Using Quantum ESPRESSO with PBE, we calculated the net spin moments per atom of 12 crystals of space group Cmmm, and the results are collected in the table. Relaxation of the structures had been done with PBEsol ahead of these runs. Values of mean atomic mass follow from the formula alone.

| crystal | net moment per atom (μB) | mean atomic mass (u) |
|---|---|---|
| CoNiPt2 | 0.000 | 127 |
| Co2NiPt | 1.126 | 93 |
| Mn2NiPt | 2.149 | 91 |
| NbCrSe4 | 0.439 | 77 |
| HfVO4 | 0.167 | 49 |
| NbCrS4 | 0.419 | 46 |
| HfTi2VO8 | 0.083 | 38 |
| NbMnO4 | 0.667 | 35 |
| NbCrO4 | 0.498 | 35 |
| NbVO4 | 0.311 | 35 |
| Ti3VO8 | 0.083 | 27 |
| MgCoF4 | 0.500 | 27 |

Sorted by mean atomic mass, the crystals fall in no recognizable order of net spin moment per atom.